Formation energy, Poisson's ratio and shear modulus in a set of crystals that contain nitrogen

Here I have collected formation energy, Poisson's ratio and shear modulus for 10 crystals that contain nitrogen. All values were calculated with r2SCAN+D3(BJ), using the unnamed code. Whether all of these crystals can be made is not something these calculations can tell. Some exist only on paper.

<table>
<tr><th>crystal</th><th>structure</th><th>formation energy (eV/atom)</th><th>Poisson's ratio</th><th>shear modulus (GPa)</th></tr>
<tr><td>PNF2</td><td>Cmc2_1</td><td>−1.9478</td><td>0.2985</td><td>7.64</td></tr>
<tr><td>YSc2AlN4</td><td>I4/mmm</td><td>−1.8353</td><td>0.2116</td><td>148.22</td></tr>
<tr><td>AsPN2F4</td><td>Cm</td><td>−1.5102</td><td>0.3203</td><td>6.71</td></tr>
<tr><td>ScInN2</td><td>R-3m</td><td>−1.1084</td><td>0.2524</td><td>121.66</td></tr>
<tr><td>AsNF2</td><td>Cmc2_1</td><td>−1.0886</td><td>0.3371</td><td>5.84</td></tr>
<tr><td>Ca6GaN5</td><td>P6_3/mcm</td><td>−1.0388</td><td>0.3076</td><td>35.96</td></tr>
<tr><td>AlGaInN3</td><td>Cc</td><td>−0.8306</td><td>0.2774</td><td>96.80</td></tr>
<tr><td>Sc4C3N</td><td>Pm-3m</td><td>−0.7996</td><td>0.2718</td><td>94.37</td></tr>
<tr><td>Al2Ga3InN6</td><td>C2/m</td><td>−0.5427</td><td>0.2435</td><td>151.34</td></tr>
<tr><td>NaScZn4N4</td><td>P2/m</td><td>−0.4950</td><td>0.2421</td><td>88.14</td></tr>
</table>

Of all entries, AsNF2 shows the highest Poisson's ratio (0.3371) and YSc2AlN4 the lowest (0.2116). Crystals with a higher Poisson's ratio tend to have a lower shear modulus, though not in every case. ScInN2 and NaScZn4N4 go against this tendency. ScInN2 has the higher Poisson's ratio (0.2524 against 0.2421), yet its shear modulus is higher (121.66 GPa against 88.14 GPa).